Films with (010) faces that contain selenium, calculated ionisation energy and electron affinity

For 14 films with (010) faces that contain selenium, the ionisation energy and electron affinity were calculated with LDA using CP2K 2026.2. The results are given below. The calculations used structures previously relaxed with PBEsol.

<table>
<tr><th>crystal</th><th>crystal structure</th><th>film</th><th>ionisation energy (eV)</th><th>electron affinity (eV)</th></tr>
<tr><td>Ge3SnTe2Se2(010)</td><td>Cm</td><td>6.2 Å</td><td>4.857</td><td>4.311</td></tr>
<tr><td>Ge4SnTe3Se2(010)</td><td>Cm</td><td>8.2 Å</td><td>4.859</td><td>4.260</td></tr>
<tr><td>Ga10Hg5Te4Se6(010)</td><td>–</td><td>9 Å, Te at the surface</td><td>4.868</td><td>4.420</td></tr>
<tr><td>Cu2GeSe3(010)</td><td>Cc</td><td>17.6 Å</td><td>4.889</td><td>4.847</td></tr>
<tr><td>Ge3TeSeS(010)</td><td>Cm</td><td>5.9 Å</td><td>4.906</td><td>4.326</td></tr>
<tr><td>Pb5Te2Se2S(010)</td><td>R3m</td><td>8.8 Å</td><td>4.989</td><td>4.058</td></tr>
<tr><td>Tl2BiSbSe4(010)</td><td>C2/m</td><td>4.2 Å</td><td>5.000</td><td>3.567</td></tr>
<tr><td>Sb4Te3Se3(010)</td><td>C2/m</td><td>8.3 Å</td><td>5.067</td><td>4.277</td></tr>
<tr><td>Ga2HgSe2(010)</td><td>–</td><td>9 Å, Se at the surface</td><td>5.081</td><td>4.364</td></tr>
<tr><td>Ge5Te2Se2S(010)</td><td>Cm</td><td>4.0 Å</td><td>5.148</td><td>3.784</td></tr>
<tr><td>Ga10Hg5Se6S4(010)</td><td>–</td><td>9 Å, S at the surface</td><td>5.181</td><td>4.350</td></tr>
<tr><td>GaCuSeS(010)</td><td>Cc</td><td>7.7 Å</td><td>5.376</td><td>4.192</td></tr>
<tr><td>GeSe2(010)</td><td>Fdd2</td><td>21.6 Å</td><td>5.820</td><td>4.518</td></tr>
<tr><td>Zn4SeS3(010)</td><td>Cm</td><td>9.6 Å</td><td>6.050</td><td>3.714</td></tr>
</table>

The electron affinity varies without clear dependence on the ionisation energy in this table. For the 7 crystals that contain tellurium, the mean ionisation energy is 4.956 eV. For the remaining crystals it is 5.342 eV.